Table: electron affinity, minimum direct gap and surface energy of films that contain oxygen

The table below lists the electron affinity, minimum direct gap and surface energy of 11 films that contain oxygen, all calculated with PBEsol+D3(BJ) in SIESTA.

| crystal | crystal structure | film | electron affinity (eV) | minimum direct gap (eV) | surface energy (J/m²) |
|---|---|---|---|---|---|
| Si3GeO8(010) | Cmmm | 9.1 Å | 5.6 | 1.946 | 1.9 |
| CaSO4(110) | F-43m | 6.0 Å | 2.1 | 5.404 | 0.2 |
| LaOF(0001) | R-3m | 13.4 Å | 1.5 | 4.113 | 1.3 |
| ZnCdO2(100) | Pmn2_1 | 5.1 Å | 4.6 | 1.130 | 1.4 |
| In2O3(0001) | R-3c | 4.8 Å | 4.5 | 1.316 | 1.6 |
| MgZnO2(11-20) | P3m1 | 6.5 Å | 3.3 | 2.323 | 1.8 |
| MgO(110) | rock salt | 10.5 Å | 2.3 | 2.087 | 3.1 |
| Mg4ZnO5(001) | Immm | 14.8 Å | 2.4 | 1.858 | 3.1 |
| ZnO(001) | rock salt | 10.7 Å | 3.8 | 2.615 | 1.5 |
| LuOF(0001) | R-3m | 6.2 Å | 1.8 | 5.061 | 1.5 |
| KClO3(010) | P2_1/m | 8.4 Å | 2.1 | 4.583 | 0.4 |

A larger minimum direct gap tended to go with a smaller electron affinity in this table. One case ran the other way: CaSO4(110), with the larger minimum direct gap (5.404 eV against 4.113 eV for LaOF(0001)), had an electron affinity of 2.1 eV, larger than the 1.5 eV of LaOF(0001).

For Si3GeO8(010) and In2O3(0001) the tendency did not hold either. The minimum direct gap was 1.946 eV for Si3GeO8(010) and 1.316 eV for In2O3(0001), so the minimum direct gap of Si3GeO8(010) was larger. The electron affinity was 5.6 eV for Si3GeO8(010) and 4.5 eV for In2O3(0001), so the electron affinity of Si3GeO8(010) was larger. The mean minimum direct gap was 1.982 eV among the 4 crystals that contain zinc and 3.501 eV among the rest.